## Point defects in crystals that contain copper: substitution energy, distance to the site's neighbours and density of states near the Fermi level

For 8 point defects in crystals that contain copper we calculated the substitution energy, distance to the site's neighbours and density of states near the Fermi level with HSE06 in the unnamed code. The values are set out in the following table.

| crystal | crystal structure | defect | substitution energy (eV) | mean distance to neighbours (Å) | DOS within 0.4 eV of the Fermi level (states/eV per atom) |
|---|---|---|---|---|---|
| BaCu4As2 | R-3m | Si-doped, cell of 28 atoms | 1.04 | 2.5083 | 0.165 |
| Cu3AsSe4 | I-42m | Sb-doped, cell of 32 atoms | 1.29 | 2.5655 | 0.135 |
| CuRh2Si | Heusler | Mn-doped, cell of 32 atoms | -0.88 | 2.5423 | 0.232 |
| Ti2Al2Cu2PtIr | P-4m2 | Si-doped, cell of 32 atoms | 0.35 | 2.6139 | 0.391 |
| AlCuPt2 | P4/mmm | Ni-doped, cell of 32 atoms | 0.29 | 2.6787 | 0.202 |
| Cu3Pd | Cu3Au type | Ag-doped, cell of 32 atoms | 0.71 | 2.6535 | 0.214 |
| CuPd | CsCl type | Sn-doped, cell of 32 atoms | -2.46 | 2.6347 | 0.216 |
| CuAsS | Pnma | N-doped, cell of 24 atoms | 2.58 | 1.9273 | 0.136 |

The substitution energy ranges from -2.46 eV for Sn-doped CuPd to 2.58 eV for N-doped CuAsS. There is a general tendency for the substitution energy to be lower where the density of states near the Fermi level is higher. This does not hold for every pair. Si-doped Ti2Al2Cu2PtIr has the higher density of states near the Fermi level (0.391 states/eV per atom against 0.216 states/eV per atom for Sn-doped CuPd), yet its substitution energy is higher: 0.35 eV against -2.46 eV. All defects are taken as neutral. Energies refer to exchange of atoms with the pure elements.